For 10 crystals of two elements we calculated the Fermi velocity and density of states near the Fermi level with AM05 in Elk, and the table collects those values. Before these calculations, the crystal structures had already been relaxed with LDA. You get the mean atomic mass straight from the formula, so it isn't a calculated result.

```
crystal	mean Fermi velocity (×10⁵ m/s)	mean atomic mass (u)	DOS within 0.2 eV of the Fermi level (states/eV per atom)
TaNb (Cmmm)	5.59	136.93	1.339
CrN (rock salt)	3.38	33.00	0.847
TaW (Cmmm)	6.94	182.39	0.680
WSe3 (ReO3 type)	6.15	105.19	0.678
TaMo (Cmmm)	7.18	138.45	0.643
WS3 (ReO3 type)	5.60	70.00	0.612
TaRe (Cmmm)	7.03	183.58	0.509
TiN (rock salt)	7.53	30.94	0.389
ZrN (rock salt)	10.51	52.62	0.320
HfN (rock salt)	11.27	96.25	0.292
```

A crystal with a higher density of states near the Fermi level here usually has a lower Fermi velocity, though it isn't a strict rule. Not every crystal fits, though. TaW has a density of states near the Fermi level of 0.680 states/eV per atom against 0.612 states/eV per atom for WS3, but its Fermi velocity, at 6.94 ×10⁵ m/s, is higher than the 5.60 ×10⁵ m/s of WS3. Averaged over the 4 crystals that contain nitrogen, the density of states near the Fermi level is 0.462 states/eV per atom, while the others come to 0.744 states/eV per atom.